## Point defects in crystals that contain barium, calculated maximum shift of a host atom and maximum gap near the Fermi level

The table below lists maximum shift of a host atom and maximum gap near the Fermi level for 15 point defects in crystals that contain barium, calculated with PBEsol in the unnamed code.

\begin{tabular}{lrrrr}
\hline
crystal & crystal structure & defect & max. shift of a host atom (Å) & max. gap near the Fermi level (eV) \\
\hline
BaInBO3F2 & P-62c & In vacancy, cell of 47 atoms & 0.27 & 3.4 \\
Ba2ZrHfO6 & P4/mmm & O vacancy (next to 2 Hf), cell of 29 atoms & 0.07 & 2.7 \\
Ba2HfTiO6 & Pmm2 & Hf-on-Ti antisite, cell of 40 atoms & 0.14 & 2.5 \\
BaHfSO2 & P4mm & O vacancy, cell of 29 atoms & 0.11 & 2.4 \\
Ba3MgTaNbO9 & P3m1 & O vacancy (next to 1 Mg and 1 Ta), cell of 29 atoms & 0.15 & 2.3 \\
BaSrTi2O6 & R3m & Sr vacancy, cell of 39 atoms & 0.10 & 2.2 \\
Ba2ZrSnO6 & P4/mmm & Sn interstitial, cell of 31 atoms & 0.79 & 2.0 \\
BaHgO2 & R-3m & Hg-on-Ba antisite, cell of 28 atoms & 0.20 & 1.7 \\
Ba2TiSnO6 & Amm2 & O vacancy (next to 1 Sn and 1 Ti), cell of 39 atoms & 0.32 & 1.5 \\
Ba3Sr2Ta2Nb2O15 & P3m1 & Nb interstitial, cell of 25 atoms & 0.41 & 1.4 \\
Ba2TaBiO6 & R-3 & O vacancy, cell of 39 atoms & 0.56 & 1.4 \\
BaSnO3 & cubic perovskite & Sn interstitial, cell of 36 atoms & 1.17 & 0.9 \\
BaSrCd4P4 & C2/m & Ba interstitial, cell of 31 atoms & 3.56 & 0.8 \\
Ba2TaGaO6 & P4/mmm & O vacancy (next to 1 Ga and 1 Ta), cell of 29 atoms & 0.45 & 0.7 \\
Ba4Ti2PtO10 & Cmce & H interstitial, cell of 35 atoms & 0.48 & 0.6 \\
\hline
\end{tabular}

Maximum shift of a host atom is largest for the Ba interstitial in BaSrCd4P4 (3.56 Å) and smallest for the O vacancy in Ba2ZrHfO6 (0.07 Å). The table shows a tendency for maximum shift of a host atom to be smaller where maximum gap near the Fermi level is larger. The In vacancy in BaInBO3F2 and the Sr vacancy in BaSrTi2O6 run against this tendency. The In vacancy in BaInBO3F2 has the larger maximum gap near the Fermi level, 3.4 eV against 2.2 eV, yet its maximum shift of a host atom is larger: 0.27 Å against 0.10 Å. The 3 entries that contain strontium have an average maximum shift of a host atom of 1.36 Å, compared with 0.39 Å for all other entries.